Calculated distance to the site's neighbours and change in volume per atom of point defects in crystals that contain phosphorus

For 16 point defects in crystals that contain phosphorus, the distance to the site's neighbours and change in volume per atom were calculated in UPET 0.3.1 at the PET-OMat-S level and are listed below.

```
crystal	crystal structure	defect	mean distance to neighbours (Å)	change in volume (%)
Ga3SbP2	P3m1	16.7% Zn	2.42	-1.000
AlInAsP	P3m1	Si-doped, cell of 36 atoms	2.50	-0.098
Ca2Ni6P5	I4/mmm	10% As	2.40	1.566
Al2AsP	P3m1	Be-doped, cell of 48 atoms	2.28	-0.964
YCuAsP	P4/nmm	Hf-doped, cell of 32 atoms	2.96	-1.606
GaAlP2	R3m	Te-doped, cell of 28 atoms	2.68	2.470
CdP2	Pna2_1	Zn-doped, cell of 24 atoms	2.47	-2.028
Li4HgP2	R-3m	Mn-doped, cell of 28 atoms	2.63	-1.311
Al4AsP3	Amm2	25% Pb	2.71	10.068
AlPO4	I-4	Sn-doped, cell of 30 atoms	2.11	3.382
In2Pt10AsP	Pmmm	10% Ga	2.86	1.204
Ca2Cu6P5	I4/mmm	10% Te	2.77	7.560
Hf4BiAsP2	P-6m2	Ti-doped, cell of 32 atoms	2.47	-0.685
TaNbP2	Imm2	11.1% Hf, −2% biaxial strain in the (001) plane	2.56	0.486
AlGa3As3P	Cm	Zn-doped, cell of 32 atoms	2.44	-0.139
Ga4Sb3P	P-43m	8.33% Te	2.78	0.716
```

Sorting by distance to the site's neighbours does not bring the changes in volume per atom into any recognisable pattern. The largest distance to the site's neighbours in the table belongs to Hf-doped YCuAsP (2.96 Å), the smallest to Sn-doped AlPO4 (2.11 Å).